Computed values of band gaps for crystals of space group P3m1

The table lists the band gaps of 8 crystals of space group P3m1, calculated with PW91 in VASP 6.6.1. All structures used here had first been relaxed with PBE. Only the mean atomic mass comes from the formula. It is not an outcome of the calculations. As a rule, PW91 underestimates band gaps relative to measurement.

\begin{tabular}{lrr}
\hline
crystal & mean atomic mass (u) & band gap (eV) \\
\hline
AlBN2 & 16 & 4.244 \\
Zr2Si3C5 & 33 & 0.796 \\
Hf2Si3C5 & 50 & 1.029 \\
InAg9AuBi & 124 & 0.000 \\
Si6Ge5C & 45 & 0.000 \\
TiV3SnC3 & 44 & 0.000 \\
SnGeSiC & 58 & 0.000 \\
Ti2Si3C5 & 24 & 1.100 \\
\hline
\end{tabular}

On the whole, a larger band gap goes with a lower mean atomic mass. Hf2Si3C5 and TiV3SnC3 depart from this pattern. The band gap is larger for Hf2Si3C5 (1.029 eV) than for TiV3SnC3 (0.000 eV), yet the mean atomic mass of Hf2Si3C5, at 50 u, is higher than the 44 u found for TiV3SnC3. For Ti2Si3C5 1.100 eV, Zr2Si3C5 0.796 eV, Hf2Si3C5 1.029 eV, the band gap does not move steadily up or down as the changing element descends the group.